Computed mean nearest-neighbour distance and minimum direct gap across single layers

Below are 12 single layers with their mean nearest-neighbour distance and minimum direct gap. All values were calculated in SIESTA 5.4.2 at the WC level.

```
crystal,mean nearest-neighbour distance (Å),minimum direct gap (eV)
In2Se3,2.721,0.714
PtSnS4,2.431,1.718
Zn2PBr,2.370,0.639
CdHgBr4,2.791,2.570
In2SeS,2.592,2.168
CdCl2,2.635,4.227
PtSnSe4,2.569,1.289
MgCl2,2.518,6.345
SnSeS,2.695,1.361
SnSe2,2.738,1.138
W2Se3S,2.478,1.687
CdI2,2.990,2.752
```

Sorting by mean nearest-neighbour distance does not put the minimum direct gap in any recognisable order. The largest minimum direct gap in the table is that of MgCl2 (6.345 eV), the smallest that of Zn2PBr (0.639 eV).